## Table of point defects in crystals that contain titanium with computed gap between filled and empty levels, change in volume per atom and distance to the site's neighbours

The table below lists gap between filled and empty levels, change in volume per atom and distance to the site's neighbours for 10 point defects in crystals that contain titanium, all calculated with PBEsol in Quantum ESPRESSO 7.5.

```
crystal,crystal structure,defect,gap between filled and empty levels (eV),change in volume (%),mean distance to neighbours (Å)
MgTiO3,R-3,8.33% P,0.51,9.392,2.54
ZrTiO4,I-4m2,"Bi-doped, −1% biaxial strain in the (001) plane, cell of 30 atoms",0.12,3.811,2.19
PbTiO3,P4mm,25% Sc,0.00,3.529,2.04
TiO2,C2,"F-doped, cell of 24 atoms",0.00,2.336,1.94
TiSiO4,Cmmm,12.5% F,0.10,2.212,2.05
TiSiC2,P6_3mc,"Hf-doped, cell of 32 atoms",1.05,1.498,2.11
Li2Ti6O13,C2/m,3.85% N,0.44,0.522,2.08
Mg2TiGeO6,R3,"Cu-doped, cell of 40 atoms",0.00,-0.107,2.10
BaTiO3,Amm2,"V-doped, cell of 30 atoms",0.00,-1.348,1.96
TiSi5C6,P3m1,16.7% N,0.00,-1.375,1.92
```

There is a clear tendency in the table for a larger gap between filled and empty levels to come with a larger distance to the site's neighbours. Look at TiSiO4 with 12.5% F and Cu-doped Mg2TiGeO6 to see that the rule is not strict: TiSiO4 with 12.5% F has a larger gap between filled and empty levels (0.10 eV against 0.00 eV), but a smaller distance to the site's neighbours (2.05 Å against 2.10 Å).